Below are the mean nearest-neighbour distance and surface energy of 13 films that contain silver. The calculations used MACE-MPA-0 as implemented in MACE.

```
crystal,crystal structure,film,mean nearest-neighbour distance (Å),surface energy (J/m²)
Zn4Ni3Ag(010),Cmmm,12.0 Å,2.527,1.57
AgSi4(100),Fmmm,7.4 Å,2.447,0.30
AlAg(0001),R-3m,9.0 Å,2.784,0.74
Al5Ag(100),C2/m,7.0 Å,2.834,0.70
BaAgAs(11-20),P6_3/mmc,6.8 Å,2.845,0.69
Cu3AgO2(0001),R-3m,12.5 Å,1.918,0.29
AlCuAg(11-20),P3m1,4.2 Å,2.550,0.97
Zn2Ag(10-10),P6_3/mmc,4.4 Å,2.664,0.72
Ag2SeO4(001),Fddd,15.7 Å,1.871,0.32
LiInAgPd(110),F-43m,6.8 Å,2.758,0.83
Al6Ag(100),C2/m,4.3 Å,2.725,0.91
TiAlAg2(110),P4/mmm,6.3 Å,2.734,1.13
InAg2(11-20),R-3m,4.7 Å,2.844,0.57
```

Of all entries, BaAgAs(11-20) has the largest mean nearest-neighbour distance (2.845 Å) and Ag2SeO4(001) the smallest mean nearest-neighbour distance (1.871 Å). The mean nearest-neighbour distance does not follow the surface energy in any clear way here.